# Values of lattice parameter c and volume per atom across crystals of space group P1

For 8 crystals of space group P1, the lattice parameter c and volume per atom were calculated with optB88-vdW using CP2K and are given below.

| crystal | c (Å) | volume per atom (Å³) |
|---|---|---|
| Y2Al2GaInN6 | 5.97 | 13.86 |
| Mg3ZnSi4N8 | 6.46 | 10.78 |
| TaNbW2S8 | 6.55 | 18.80 |
| Ga5SbAsP3 | 7.00 | 23.33 |
| Ga5Sb2AsP2 | 7.19 | 25.15 |
| ZnCdSn2As2P2 | 7.29 | 26.66 |
| ZrHfBr3Cl5 | 7.56 | 29.12 |
| ZrHfBr7Cl | 7.78 | 31.60 |

ZrHfBr7Cl has the largest lattice parameter c in the table at 7.78 Å, while Y2Al2GaInN6 has the smallest at 5.97 Å. In most cases, the volume per atom is larger where the lattice parameter c is larger. The trend does not hold for Mg3ZnSi4N8 and Y2Al2GaInN6. Although the lattice parameter c of Mg3ZnSi4N8 is larger (6.46 Å versus 5.97 Å), its volume per atom, 10.78 Å³, is smaller than that of Y2Al2GaInN6, 13.86 Å³.